Listed here are 12 crystals that contain nitrogen together with their minimum direct gap, effective electron mass and effective hole mass, which were computed with LDA using CP2K 2026.2. Before these calculations, all structures were relaxed with PBEsol.

```
crystal     structure  minimum direct gap (eV)  electron mass (mₑ)  hole mass (mₑ)
Si3N4          P6_3/m                      4.3                0.49           0.976
ScInN2            R3m                      1.4                0.20           0.919
YSc2Ga3N6          Cm                      1.4                0.51           0.718
Al3InN4            Pm                      2.2                0.26           0.705
Al2InB2N5         R3m                      1.0                0.52           0.693
AlIn2B3N6        P31m                      2.1                0.33           0.688
Al2Ga3InN6       P3m1                      1.2                0.21           0.630
AlGa2BN4         P3m1                      3.0                0.33           0.614
AlGa4BN6         P3m1                      2.5                0.28           0.562
Al2GaInN4       P-42m                      2.0                0.22           0.489
YSc2In3N6        P3m1                      1.6                0.47           0.404
Sc3Al2InN6       C2/m                      0.7                0.25           0.288
```

The minimum direct gap and the effective hole mass show no clear relation to each other in this table. The minimum direct gap ranges from 0.7 eV for Sc3Al2InN6 up to 4.3 eV for Si3N4.

It should be kept in mind that calculations like these leave open whether all of the crystals can be made, as some exist only on paper.